Substitution energy, distance to the site's neighbours and change in volume per atom across a set of boron-doped crystals that contain carbon

The table lists substitution energy, distance to the site's neighbours and change in volume per atom for 11 boron-doped crystals that contain carbon, all calculated with r2SCAN in VASP 6.6.1.

| crystal | crystal structure | defect | substitution energy (eV) | mean distance to neighbours (Å) | change in volume (%) |
|---|---|---|---|---|---|
| SiC | wurtzite | B-doped, cell of 36 atoms | 2.6 | 1.94 | 1.3 |
| TiC | rock salt | B-doped, cell of 32 atoms | 1.4 | 2.21 | 0.8 |
| HfTiC2 | R-3m | B-doped, cell of 28 atoms | 1.4 | 2.30 | 0.8 |
| TaSi3C4 | P3m1 | B-doped, cell of 32 atoms | 1.0 | 1.95 | 1.3 |
| V2AlC | P6_3/mmc | B-doped, cell of 32 atoms | 0.8 | 2.05 | 0.6 |
| W2MoC3 | P-6m2 | B-doped, cell of 24 atoms | 0.8 | 2.22 | 0.7 |
| TaNb5C6 | R32 | B-doped, cell of 24 atoms | 0.6 | 2.21 | 0.8 |
| Nb2InC | P6_3/mmc | B-doped, cell of 32 atoms | 0.2 | 2.22 | 0.5 |
| Nb2PC | P6_3/mmc | B-doped, cell of 32 atoms | −0.2 | 2.27 | 0.4 |
| Si3C | P3m1 | B-doped, cell of 36 atoms | −1.2 | 1.71 | −2.6 |
| GeC7 | P-43m | B-doped, cell of 64 atoms | −4.4 | 1.61 | −2.4 |

At the top of the range, B-doped SiC reaches a substitution energy of 2.6 eV. At the bottom stands B-doped GeC7 with −4.4 eV. A tendency is clear: where the change in volume per atom is larger, the substitution energy is mostly higher too. Compare B-doped TaSi3C4 with B-doped TiC: B-doped TaSi3C4 has the larger change in volume per atom, 1.3 % against 0.8 %, and still its substitution energy (1.0 eV) is lower than that of B-doped TiC (1.4 eV).